## Point defects in crystals that contain hafnium: defect formation energy and maximum shift of a host atom

The table lists the defect formation energy and maximum shift of a host atom of 14 point defects in crystals that contain hafnium, which we calculate with r2SCAN in VASP 6.6.1.

```
crystal     crystal structure                                             defect  defect formation energy (eV)  max. shift of a host atom (Å)
HfTiSi3Ge                  Cm         Ti vacancy (site 2 of 2), cell of 23 atoms                          3.00                           0.11
Zr2HfAlC4                Pmmm                Zr-on-Hf antisite, cell of 32 atoms                          0.24                           0.02
ZrHf2TiO8               I-42m          O vacancy (4-fold site), cell of 23 atoms                          6.01                           0.22
ZrHfC2                 P4/mmm                       Zr vacancy, cell of 31 atoms                          9.44                           0.10
HfTiN2                   Pmmn                Hf-on-Ti antisite, cell of 32 atoms                          0.01                           0.04
ZrHfMo2Si2             Pmc2_1                Hf-on-Zr antisite, cell of 24 atoms                          0.07                           0.01
SrHfSb2                  R-3m                       Sb vacancy, cell of 27 atoms                          3.27                           0.24
Hf3TiC4                  Pmmm  Ti-on-Hf antisite (site 2 of 2), cell of 32 atoms                          0.45                           0.04
Hf2N2O                 I4/mmm                   N interstitial, cell of 26 atoms                          2.81                           0.45
HfO2                   Pca2_1                  Li interstitial, cell of 25 atoms                          2.27                           0.21
HfNbCN                    R3m                Nb-on-Hf antisite, cell of 28 atoms                          1.27                           0.03
HfTiW2O8                 Cmm2          O vacancy (site 3 of 4), cell of 23 atoms                          5.86                           0.36
HfTi3N4                  R-3m                   N interstitial, cell of 33 atoms                          4.35                           0.66
Zr3HfCN3                  R3m                   N interstitial, cell of 33 atoms                          2.64                           0.16
```

The largest maximum shift of a host atom belongs to the N interstitial in HfTi3N4, with 0.66 Å. At the other end, the maximum shift of a host atom of the Hf-on-Zr antisite in ZrHfMo2Si2 is smallest, with 0.01 Å. The data show a broad trend in which the defect formation energy is higher where the maximum shift of a host atom is larger. The N interstitial in Hf2N2O departs from this trend: its maximum shift of a host atom is larger than that of the Zr vacancy in ZrHfC2 (0.45 Å against 0.10 Å), yet its defect formation energy is lower (2.81 eV against 9.44 eV). Averaged over the 5 crystals that contain carbon, the maximum shift of a host atom is 0.07 Å, compared with 0.26 Å for the rest. All defects are neutral, and their energies refer to atoms exchanged with the pure elements.